Table of minimum direct gap and ionisation energy for sheets that contain chlorine

The table lists minimum direct gap and ionisation energy for 16 sheets that contain chlorine. All values are calculated with HSE06@PBE in GPAW. Crystal structures relaxed with PBE+D3(BJ) before these calculations.

```
crystal,form,minimum direct gap (eV),ionisation energy (eV)
BiClO,2 layers,4.3,8.20
LiGaCl4,2 layers,4.6,8.73
BeCl2,2 layers,7.7,8.48
Mg2Br3Cl,single layer,6.1,8.12
LuYCl6,2 layers,6.5,9.26
MgCl2,2 layers,7.3,9.17
CdCl2,3 layers,4.9,8.94
Cd3HgBr3Cl5,single layer,3.9,8.19
ZrSnN2Cl2,2 layers,2.8,7.84
ZrCl2,2 layers,2.1,4.09
AlCl3,3 layers,6.8,8.79
ZnCl2,4 layers,5.8,8.87
In2NCl,single layer,1.8,6.08
ZnCdCl4,3 layers,5.2,8.75
CdBiClO2,single layer,4.4,7.79
Bi2BrClO2,2 layers,3.4,7.93
```

Mostly, a crystal with a larger minimum direct gap also has a higher ionisation energy. Against the trend, BeCl2 has a larger minimum direct gap than CdCl2, 7.7 eV against 4.9 eV, while its ionisation energy of 8.48 eV is lower than the 8.94 eV of CdCl2. Minimum direct gap ranges from 1.8 eV for In2NCl to 7.7 eV for BeCl2.